Here we compare 7 crystals of space group Cmmm that contain chlorine by their effective hole mass and lattice parameter c. The values are not measured but calculated, with PBEsol in GPAW 26.7.0.

| crystal | hole mass (mₑ) | c (Å) |
|---|---|---|
| RbKAl2Cl8 | 3.11 | 7.6266 |
| K6ICl5 | 1.45 | 6.4001 |
| Cs2SnPbBr3Cl3 | 0.08 | 5.7089 |
| Cs2Sn2BrCl5 | 0.06 | 5.5060 |
| Rb2Sn2BrCl5 | 0.06 | 5.4629 |
| Li6IBrCl4 | 0.78 | 5.3497 |
| Cs2Ge2BrCl5 | 0.06 | 5.2293 |

Crystals with a larger lattice parameter c mostly have a larger effective hole mass as well. An exception is Cs2Sn2BrCl5: its lattice parameter c is larger than that of Li6IBrCl4 (5.5060 Å against 5.3497 Å), yet its effective hole mass is smaller (0.06 mₑ against 0.78 mₑ). If we separate the 3 crystals that contain tin from the rest, we find a mean effective hole mass of 0.07 mₑ for them and of 1.35 mₑ for the others.